### Table of minimum direct gaps for crystals that contain mercury

Calculations with LDA in FLEUR MaX-R8.1 give the minimum direct gaps of 11 crystals that contain mercury. The table collects the results. A prior relaxation with PBE+D3(BJ) provided the crystal structures. The column for mean atomic mass is taken from the formula alone, not from the calculations.

| crystal | minimum direct gap (eV) | mean atomic mass (u) |
|---|---|---|
| HgPbTe2 (R3m) | 0.7 | 165.75 |
| HgPb2I6 (P3m1) | 1.4 | 152.93 |
| ZnHg2Te3 (C2) | 0.7 | 141.56 |
| HgSe (P3_221) | 0.6 | 139.78 |
| MgHgI4 (P-4m2) | 1.5 | 122.08 |
| HgS (P3_221) | 1.1 | 116.33 |
| HgO (Pnma) | 1.4 | 108.29 |
| HgO (P3_221) | 1.3 | 108.29 |
| MgHgBr4 (P-4m2) | 1.8 | 90.75 |
| HgF2 (rutile) | 1.6 | 79.53 |
| MgHgCl4 (P-4m2) | 2.1 | 61.12 |

On the whole, the minimum direct gap is smaller where the mean atomic mass is higher. This is a tendency, not a law. Not every pair follows this. HgPb2I6 has a mean atomic mass of 152.93 u, and HgS one of 116.33 u. The minimum direct gap of HgPb2I6 is larger, however, at 1.4 eV compared with 1.1 eV.

Going down the group in the series HgO (P3_221) 1.3 eV, HgS 1.1 eV, HgSe 0.6 eV, the minimum direct gap falls steadily. At the top of the range lies MgHgCl4, with a minimum direct gap of 2.1 eV. At the bottom lies HgSe, with 0.6 eV.